### Calculated density and mean nearest-neighbour distance of crystals that contain gold

Calculations with r2SCAN in GPAW were carried out for 16 crystals that contain gold, and the resulting density and mean nearest-neighbour distance are tabulated below. The mean atomic mass is not a result of the calculations but follows directly from the chemical formula.

\begin{tabular}{lrrrr}
\hline
crystal & structure & density (g/cm³) & mean atomic mass (u) & mean nearest-neighbour distance (Å) \\
\hline
AlInCuAuTe4 & I-4 & 6.284 & 114.1 & 2.647 \\
Mg2AlGaAu4 & P-6m2 & 10.690 & 116.6 & 2.708 \\
CsK3Au4 & Im-3m & 6.561 & 129.8 & 3.494 \\
In2CuAuTe2Se2 & C2 & 6.500 & 112.9 & 2.557 \\
AuPd & Fd-3m & 15.199 & 151.7 & 2.782 \\
Ag6AuPd & P4/mmm & 11.572 & 118.8 & 2.871 \\
CaInAu2 & Heusler & 10.676 & 137.2 & 3.027 \\
ScAlAu & P6\_3mc & 8.063 & 89.6 & 2.696 \\
Cu5AuSn6 & P-3m1 & 8.777 & 102.2 & 2.618 \\
CdAu5 & F-43m & 15.554 & 182.9 & 2.904 \\
ScAu2BiO4 & P-3m1 & 9.258 & 89.0 & 2.103 \\
AuSn & NiAs type & 11.352 & 157.8 & 2.848 \\
LuAuGe & P6\_3mc & 12.309 & 148.2 & 2.726 \\
InAu3O2 & Pmma & 10.559 & 123.0 & 2.109 \\
NaAu3 & Fm-3m & 13.799 & 153.5 & 2.884 \\
Au2PdSn & Heusler & 14.190 & 154.8 & 2.865 \\
\hline
\end{tabular}

Crystals with a higher mean atomic mass are generally found to have a larger mean nearest-neighbour distance as well, although the trend is not followed in every case. If AuSn is compared with CsK3Au4, the tendency is seen to be reversed. The mean atomic mass of AuSn (157.8 u) is higher than that of CsK3Au4 (129.8 u), whereas its mean nearest-neighbour distance (2.848 Å) is smaller than that of CsK3Au4 (3.494 Å). The mean nearest-neighbour distance ranges from 2.103 Å for ScAu2BiO4 to 3.494 Å for CsK3Au4.

These calculations say nothing about whether each crystal can be made. Some of the crystals considered exist only on paper.